Calculated formation energy and mean nearest-neighbour distance of crystals that contain sulfur

This table covers 9 crystals that contain sulfur. For each, it gives the formation energy and mean nearest-neighbour distance, calculated with PBE+D3(BJ) in VASP.

\begin{tabular}{lrr}
\hline
crystal & formation energy (eV/atom) & mean nearest-neighbour distance (Å) \\
\hline
Nb2Se3S (P-6m2) & -0.92 & 2.55 \\
Sn2TeSeS2 (Cm) & -0.36 & 2.66 \\
Zr3VSe6S2 (Pm) & -1.20 & 2.55 \\
Hf2TiSe3S3 (P3m1) & -1.41 & 2.54 \\
Re2W2Se3S5 (P3m1) & -0.56 & 2.45 \\
Sb8Se3S9 (Pm) & -0.35 & 2.57 \\
Sn3SeS5 (Cm) & -0.50 & 2.59 \\
Pt2Se3S (P-1) & -0.39 & 2.46 \\
PdPtS2 (C2/m) & -0.26 & 2.30 \\
\hline
\end{tabular}

Formation energy and mean nearest-neighbour distance vary without a clear pattern across the table. The mean nearest-neighbour distance ranges from 2.30 Å for PdPtS2 to 2.66 Å for Sn2TeSeS2.